**Crystals that contain titanium compared by band gaps**

Below are 8 crystals that contain titanium with their band gaps, as calculated using VASP with r2SCAN+rVV10. All geometries come from an earlier relaxation with PBEsol. Unlike the other columns, the mean atomic mass is taken from the formula rather than calculated.

```
crystal      structure  mean atomic mass (u)  band gap (eV)
TiGeSnC           P3m1                  62.8          0.000
TiTa              R-3m                 114.4          0.000
Ti3VC2N2            Cm                  30.8          0.000
HfTiO4            R-3m                  48.4          1.957
ZrTi2Pb3O9        Pmm2                  63.5          2.425
Zr2HfTiO8        P-4m2                  44.7          2.741
TiGeO4            Pnc2                  30.7          2.897
TiSi2GeN4O2         P1                  26.5          3.091
```

Splitting the table, the 5 crystals that contain oxygen average 2.622 eV in band gap, while the remaining ones average 0.000 eV. By and large, mean atomic mass decreases as band gap increases across these crystals. Against the tendency, ZrTi2Pb3O9 shows a larger band gap than Ti3VC2N2 (2.425 eV vs. 0.000 eV), while its mean atomic mass is higher (63.5 u vs. 30.8 u).